All values of outward shift of the neighbours and defect formation energy in this table come from MACE-MPA-0 calculations performed with MACE on 8 point defects in crystals that contain silicon.

| crystal | crystal structure | defect | mean outward shift of neighbours (Å) | defect formation energy (eV) |
|---|---|---|---|---|
| SiGeSn2O8 | Cmm2 | Si-on-Sn antisite (site 2 of 2), cell of 24 atoms | -0.18 | -1.74 |
| Si3Ge4Sn | P3m1 | Ge vacancy (site 4 of 4), cell of 31 atoms | -0.20 | 2.63 |
| MoSiC2 | P6_3mc | Si vacancy, cell of 31 atoms | 0.24 | 4.67 |
| HfSiS | P4/nmm | Si vacancy, −1% biaxial strain in the (001) plane, cell of 23 atoms | -0.03 | 1.68 |
| Si4Ge | C2 | Ge vacancy, cell of 29 atoms | -0.29 | 2.59 |
| Sr3TaAl3Si2O14 | P321 | O vacancy (next to 1 Al and 1 Ta), cell of 45 atoms | -0.08 | 6.26 |
| Si3Sn2 | R3m | Sn-on-Si antisite (site 6 of 6), cell of 30 atoms | 0.16 | -0.61 |
| Si4Ge3C | P-42m | Ge-on-Si antisite, −3% biaxial strain in the (001) plane, cell of 32 atoms | 0.04 | 0.05 |

Here the defect formation energy and the outward shift of the neighbours appear to be largely unrelated.